This entry records calculated gap between filled and empty levels and maximum atomic spin moment for 6 point defects in crystals that contain selenium. All values were obtained with PBEsol as implemented in VASP.

| crystal | crystal structure | defect | gap between filled and empty levels (eV) | max. spin moment of an atom (μB) |
|---|---|---|---|---|
| SnSeO4 | Pnma | Fe-doped, cell of 24 atoms | 0.3 | 3.48 |
| K2Se3 | Cc | As-doped, cell of 30 atoms | 0.2 | 0.23 |
| Al2TeSe | – | As-doped, sheet, cell of 36 atoms | 0.1 | 0.20 |
| Fe2Se3O9 | P6_3/m | Fe vacancy, cell of 27 atoms | 0.0 | 1.90 |
| Cr2CdSe4 | spinel | Au-doped, cell of 28 atoms | 0.0 | 2.92 |
| Cd4Te3Se | R3m | 25% V | 0.0 | 2.53 |

Within this set, the maximum atomic spin moment shows no evident dependence on the gap between filled and empty levels.